Table of volumes per atom for crystals of space group C2/m

The volumes per atom given here for 8 crystals of space group C2/m are results of PBE calculations run in VASP. The mean atomic mass column is derived from the formula, not from the calculations.

```
crystal	mean atomic mass (u)	volume per atom (Å³)
Br	80	45.03
Cl	35	35.04
Tm2MgC2	77	17.56
SrO	52	17.53
Si3C4	19	14.88
Fe3CoGe4	65	13.90
Li2AlO	14	12.73
LiHF2	11	8.63
```

- Crystals with a higher mean atomic mass tend to have a larger volume per atom.
- The tendency does not hold for Fe3CoGe4 and Cl. Although Fe3CoGe4 has a higher mean atomic mass, 65 u against 35 u, its volume per atom of 13.90 Å³ is smaller than the 35.04 Å³ of Cl.
- The volume per atom ranges from 8.63 Å³ for LiHF2 to 45.03 Å³ for Br.